### Lattice parameter a, Debye temperature and shear modulus for a set of crystals of the CsCl type

The table lists 17 crystals of the CsCl type with their lattice parameter a, Debye temperature and shear modulus. All values were calculated with LDA in VASP 6.6.1.

\begin{tabular}{lrrr}
\hline
crystal & a (Å) & elastic Debye temperature (K) & shear modulus (GPa) \\
\hline
VMo & 3.02 & 424.13 & 82 \\
RuGe & 2.98 & 397.59 & 86 \\
AlIr & 2.98 & 384.43 & 102 \\
CeTe & 3.76 & 240.78 & 40 \\
CaPd & 3.42 & 227.97 & 21 \\
NbMo & 3.18 & 408.39 & 93 \\
MgTl & 3.57 & 101.11 & 6 \\
ScCd & 3.44 & 295.94 & 38 \\
FeCo & 2.76 & 499.05 & 97 \\
AlNi & 2.84 & 539.04 & 83 \\
MnMo & 2.94 & 377.22 & 67 \\
TaNb & 3.26 & 254.49 & 50 \\
VMn & 2.81 & 605.38 & 131 \\
MnFe & 2.74 & 542.77 & 112 \\
GaPd & 3.04 & 240.28 & 31 \\
SrHg & 3.86 & 165.41 & 19 \\
VRu & 2.95 & 433.06 & 90 \\
\hline
\end{tabular}

In most cases, a crystal with a higher shear modulus also has a higher Debye temperature. This is a tendency, not a law. Among the departures from this tendency is AlIr. Its shear modulus of 102 GPa exceeds the 83 GPa of AlNi, whereas its Debye temperature (384.43 K) is lower than the 539.04 K found for AlNi. Of all crystals here, VMn has the highest shear modulus. Its value is 131 GPa. The lowest shear modulus belongs to MgTl, with 6 GPa.